The table below lists the elastic constant C44, density, lattice parameter a and bulk modulus of 9 crystals with the rock-salt structure, all calculated at the optB86b-vdW level with VASP.

```
crystal  C44 (GPa)  density (g/cm³)  a (Å)  bulk modulus (GPa)
HfN          117.0           13.887   4.52               283.1
TaGe          26.7           11.655   5.25               157.6
HfGe          24.7           10.492   5.42               120.7
SnBi          11.5            8.638   6.32                50.0
NbGe          21.5            7.571   5.26               147.4
ZnO           82.8            6.787   4.30               176.9
ZrGe          23.6            6.678   5.46               114.7
VC           193.9            5.883   4.14               316.2
AlN          304.2            4.079   4.06               260.7
```

At 304.2 GPa, the elastic constant C44 of AlN is the highest in the table, whereas that of SnBi, at 11.5 GPa, is the lowest. Taken as a whole, the table shows the lattice parameter a decreasing as the elastic constant C44 increases, albeit not in every case.

The tendency does not hold for HfN and ZnO. Although the elastic constant C44 of HfN is higher (117.0 GPa as against 82.8 GPa), its lattice parameter a of 4.52 Å is larger than the 4.30 Å of ZnO. The 4 crystals that contain germanium have a mean elastic constant C44 of 24.1 GPa, the remainder one of 141.9 GPa.